# Calculated minimum direct gap, density and volume per atom for crystals that contain lead

For 11 crystals that contain lead, we calculated the minimum direct gap, density and volume per atom with PW91 in GPAW, and the results are gathered in the table below. The mean atomic mass is not a calculated result. It follows directly from the chemical formula.

```
crystal                    mean atomic mass (u)  minimum direct gap (eV)  density (g/cm³)  volume per atom (Å³)
PbTe (P6_3/mmc)                             167                      1.1            6.402                 43.42
CdPbTeSe (Pmm2)                             132                      1.3            5.745                 38.02
PbTe (rock salt)                            167                      0.8            7.925                 35.08
Cs2PbCl6 (Fm-3m)                             76                      1.4            3.620                 34.95
Pb2TeS (R-3m)                               144                      0.6            7.752                 30.74
CdPb2Se3 (P-3m1)                            127                      0.5            7.675                 27.54
Sr2MoPbO6 (Fm-3m)                            57                      0.6            5.963                 16.00
PbZrO3 (cubic perovskite)                    69                      2.4            7.921                 14.52
HfTiPb2O6 (Amm2)                             74                      2.8            8.757                 13.97
SrZrTiPbO6 (F-43m)                           53                      2.5            6.599                 13.33
PbTiO3 (cubic perovskite)                    61                      1.6            8.075                 12.46
```

PbTe (P6_3/mmc) has the largest volume per atom of the table, 43.42 Å³. At the other end is PbTiO3, with 12.46 Å³. Crystals with a higher mean atomic mass mostly have a larger volume per atom as well, although this is a tendency rather than a strict rule.

Compare HfTiPb2O6 with Sr2MoPbO6. Although the mean atomic mass of HfTiPb2O6 (74 u) is higher than that of Sr2MoPbO6 (57 u), the volume per atom of HfTiPb2O6 (13.97 Å³) is smaller than that of Sr2MoPbO6 (16.00 Å³). If we separate out the 5 crystals that contain oxygen, their volume per atom averages 14.06 Å³. For the rest, the average is 34.96 Å³.